Using UPET, the maximum zone-centre phonon frequency without LO shift, minimum optical phonon frequency and Young's modulus were calculated at the PET-OMAD-S level for 9 crystals of three elements, and the values are summarised in the following table.

```
crystal             max. phonon at Γ, no LO shift (cm⁻¹)  min. optical phonon at Γ (cm⁻¹)  Young's modulus (GPa)
ZrMoSi (Fmmm)                                     418.70                              137                    237
Nb2SiC (P4/mmm)                                   500.15                             -132                    236
WSiC2 (Cm)                                        812.99                               56                    228
ScTaO4 (P2/c)                                     808.13                              112                    188
Al4BiP3 (Amm2)                                    428.96                               41                     82
Zn3Te2Se (I4/mmm)                                 160.10                              -57                     74
Sr6GaP5 (P6_3/mcm)                                373.32                               50                     56
AlGa3Bi4 (P-43m)                                  269.58                               26                     45
Ge5SnPb4 (I-4)                                    202.96                               31                     39
```

The highest maximum zone-centre phonon frequency without LO shift in the table is that of WSiC2 (812.99 cm⁻¹), and the lowest is that of Zn3Te2Se (160.10 cm⁻¹). Broadly speaking, the maximum zone-centre phonon frequency without LO shift follows the Young's modulus: where one is higher, the other is usually higher. This tendency is not without exceptions. ZrMoSi has a higher Young's modulus than ScTaO4 (237 GPa against 188 GPa), yet its maximum zone-centre phonon frequency without LO shift is lower (418.70 cm⁻¹ against 808.13 cm⁻¹). The mean maximum zone-centre phonon frequency without LO shift is 577.28 cm⁻¹ for the 3 crystals that contain silicon and 373.84 cm⁻¹ for those that do not. By convention, imaginary phonon frequencies are reported here as negative numbers, and their appearance signals that the structure is not stable in this form.